Density and volume per atom in a set of crystals of four elements

This entry holds the density and volume per atom of 14 crystals of four elements, as calculated with MACE-MPA-0 in MACE. The mean atomic mass is fixed by the formula and is not an output of the calculations.

```json
[
  {"crystal": "NaP2HO6", "structure": "R32", "density (g/cm³)": 4.0, "volume per atom (Å³)": 7.5, "mean atomic mass (u)": 18.19},
  {"crystal": "ZrTiSi2O8", "structure": "I-4", "density (g/cm³)": 4.6, "volume per atom (Å³)": 9.7, "mean atomic mass (u)": 26.94},
  {"crystal": "NbV2B2C", "structure": "P-3m1", "density (g/cm³)": 6.1, "volume per atom (Å³)": 10.4, "mean atomic mass (u)": 38.07},
  {"crystal": "Zr2HfTi2O10", "structure": "R-3m", "density (g/cm³)": 6.5, "volume per atom (Å³)": 10.5, "mean atomic mass (u)": 41.11},
  {"crystal": "CaTi2SnO6", "structure": "P4/mmm", "density (g/cm³)": 4.9, "volume per atom (Å³)": 12.0, "mean atomic mass (u)": 35.05},
  {"crystal": "SrTi2PbO6", "structure": "I-42m", "density (g/cm³)": 6.5, "volume per atom (Å³)": 12.4, "mean atomic mass (u)": 48.65},
  {"crystal": "Si2SnCO8", "structure": "C2", "density (g/cm³)": 3.4, "volume per atom (Å³)": 12.6, "mean atomic mass (u)": 26.24},
  {"crystal": "Ta2WMoSi8", "structure": "Cmm2", "density (g/cm³)": 8.6, "volume per atom (Å³)": 14.0, "mean atomic mass (u)": 72.20},
  {"crystal": "RbLaSn2O6", "structure": "P4/mmm", "density (g/cm³)": 6.6, "volume per atom (Å³)": 14.0, "mean atomic mass (u)": 55.78},
  {"crystal": "Ba3Zr2HfO9", "structure": "Cmmm", "density (g/cm³)": 6.7, "volume per atom (Å³)": 15.2, "mean atomic mass (u)": 61.13},
  {"crystal": "La2MoN2O2", "structure": "P-6m2", "density (g/cm³)": 6.3, "volume per atom (Å³)": 16.3, "mean atomic mass (u)": 61.97},
  {"crystal": "Sr2CuSO2", "structure": "Immm", "density (g/cm³)": 4.6, "volume per atom (Å³)": 18.4, "mean atomic mass (u)": 50.47},
  {"crystal": "Cs2TlFeF6", "structure": "Fm-3m", "density (g/cm³)": 5.1, "volume per atom (Å³)": 20.7, "mean atomic mass (u)": 64.00},
  {"crystal": "ZnPb2Se2S", "structure": "I-4m2", "density (g/cm³)": 5.7, "volume per atom (Å³)": 32.7, "mean atomic mass (u)": 111.63}
]
```

Of all entries, ZnPb2Se2S shows the largest volume per atom (32.7 Å³) and NaP2HO6 the smallest (7.5 Å³). Crystals with a higher mean atomic mass tend to have a larger volume per atom as well, though not in every case. Compare Ta2WMoSi8 and Sr2CuSO2: mean atomic mass 72.20 u and 50.47 u, volume per atom 14.0 Å³ and 18.4 Å³. Here the crystal with the higher mean atomic mass has the smaller volume per atom, against the trend. NbV2B2C and Si2SnCO8 form another exception: NbV2B2C has the higher mean atomic mass (38.07 u against 26.24 u), yet its volume per atom, 10.4 Å³, is smaller than the 12.6 Å³ of Si2SnCO8. Taking the 10 crystals that contain oxygen separately, their mean volume per atom comes to 12.9 Å³, while the others average 19.4 Å³.